## Computed values of lattice parameter c, static permittivity, electronic permittivity and maximum zone-centre phonon frequency without LO shift for crystals of space group I-42d that contain sulfur

I used the unnamed code with r2SCAN to calculate the lattice parameter c, static permittivity, electronic permittivity and maximum zone-centre phonon frequency without LO shift for 8 crystals of space group I-42d that contain sulfur. The table gives the values I obtained.

```
crystal    c (Å)  static relative permittivity  electronic relative permittivity  max. phonon at Γ, no LO shift (cm⁻¹)
AlCuS2   10.4766                          7.92                             5.999                                 442.1
ScCuS2   11.3327                         10.32                             7.554                                 363.8
LiBS2     8.2065                          7.51                             5.097                                 685.4
Ga2SiS   11.2366                         13.93                            10.214                                 412.2
LiInS2   11.2270                          7.61                             4.615                                 373.1
LiAlS2   10.2119                          6.45                             3.997                                 440.9
CuBS2     9.0430                          9.06                             7.784                                 653.2
LiGaS2   10.2783                          7.33                             4.569                                 379.5
```

Crystals with a higher maximum zone-centre phonon frequency without LO shift mostly have a smaller lattice parameter c, though this is a tendency and not a strict rule. I noticed at least one case that does not fit. With 442.1 cm⁻¹, the maximum zone-centre phonon frequency without LO shift of AlCuS2 is higher than the 440.9 cm⁻¹ of LiAlS2, but the lattice parameter c of AlCuS2 is larger, at 10.4766 Å against 10.2119 Å. Of all the crystals in the table, ScCuS2 has the largest lattice parameter c (11.3327 Å) and LiBS2 the smallest (8.2065 Å).